Here we turn to 6 oxygen vacancies in crystals that contain oxygen. Their gap between filled and empty levels, maximum atomic spin moment and outward shift of the neighbours, as listed in the table, come from calculations with PBEsol performed in the unnamed plane-wave code.

```
crystal,crystal structure,defect,gap between filled and empty levels (eV),max. spin moment of an atom (μB),mean outward shift of neighbours (Å)
ScV2AgO7,C2,"O vacancy (site 3 of 4), cell of 32 atoms",0.0,0.584,0.966
Th2CeO6,Immm,"O vacancy (next to 2 Ce and 2 Th), cell of 35 atoms",0.0,0.486,0.143
Li2MnO3,C2/m,"O vacancy (site 2 of 2), cell of 35 atoms",1.2,2.691,0.106
Hf2TiVO8,Pm,"O vacancy (site 1 of 8), cell of 23 atoms",0.1,0.722,0.023
MnHO2,P2_1/c,"O vacancy (4-fold site), cell of 31 atoms",0.4,3.430,0.021
Mn2O3,Ia-3,"O vacancy, cell of 39 atoms",0.0,3.588,-0.029
```

The table shows a general tendency for the maximum atomic spin moment to decrease with increasing outward shift of the neighbours, even if individual crystals depart from it. A comparison of the O vacancy in ScV2AgO7 with the O vacancy in Th2CeO6 runs the other way. With 0.966 Å against 0.143 Å, the outward shift of the neighbours of the O vacancy in ScV2AgO7 is larger, while its maximum atomic spin moment, 0.584 μB against 0.486 μB, is larger. A mean outward shift of the neighbours of 0.033 Å holds for the 3 crystals that contain manganese, and one of 0.377 Å for all other entries.